For 6 crystals of the CdI2 type, the table gives the density, basal-plane lattice thermal conductivity at 300 K and lattice parameter a. These are calculated values, obtained with PET-MAD-S 1.6+D3(BJ) in UPET. Unlike the other columns, the mean atomic mass is taken from the formula rather than calculated.

```
crystal  density (g/cm³)  basal-plane lattice thermal conductivity at 300 K (W/(m K))  a (Å)  mean atomic mass (u)
SnS2                4.42                                                        14.32   3.66                  60.9
NiO2                5.05                                                       344.69   2.77                  30.2
SnSe2               5.87                                                         7.55   3.83                  92.2
HfS2                6.01                                                        16.44   3.64                  80.9
PdO2                6.89                                                       200.87   3.06                  46.1
HfSe2               7.42                                                         8.28   3.74                 112.1
```

Sorted by basal-plane lattice thermal conductivity at 300 K, the crystals stand in exactly the reverse order of their sorting by lattice parameter a, without exception. Of all the crystals listed, SnSe2 has the largest lattice parameter a (3.83 Å) and NiO2 the smallest (2.77 Å).